Computed Poisson's ratio and Debye temperature of crystals of four elements

The table lists the Poisson's ratio and Debye temperature of 11 crystals of four elements, which we calculate with MACE-MPA-0 in MACE.

| crystal | Poisson's ratio | elastic Debye temperature (K) |
|---|---|---|
| Ca4Zr3HfS12 (Pm) | 0.29 | 306 |
| Ru3OsGeSn3 (P1) | 0.29 | 331 |
| GaIn5As5N (Cm) | 0.32 | 229 |
| Al2GaIn3Sb6 (P31m) | 0.30 | 211 |
| Ca4SnPbO8 (P2/m) | 0.29 | 449 |
| GaCuTeSe (P4/mmm) | 0.29 | 241 |
| InBiSbAs (R3m) | 0.37 | 137 |
| Co3PdSiGe (Pmma) | 0.34 | 400 |
| Al4Ga2As5P (P3m1) | 0.31 | 347 |
| La2TaNbO8 (P2) | 0.32 | 395 |
| Mg2Pb2Te3Se (Pmmm) | 0.28 | 200 |

InBiSbAs gives the highest Poisson's ratio, 0.37. At the other end, Mg2Pb2Te3Se gives 0.28. For these crystals, knowing the Debye temperature tells us little about the Poisson's ratio. The 3 crystals that contain arsenic have a mean Poisson's ratio of 0.33, and the others have one of 0.30.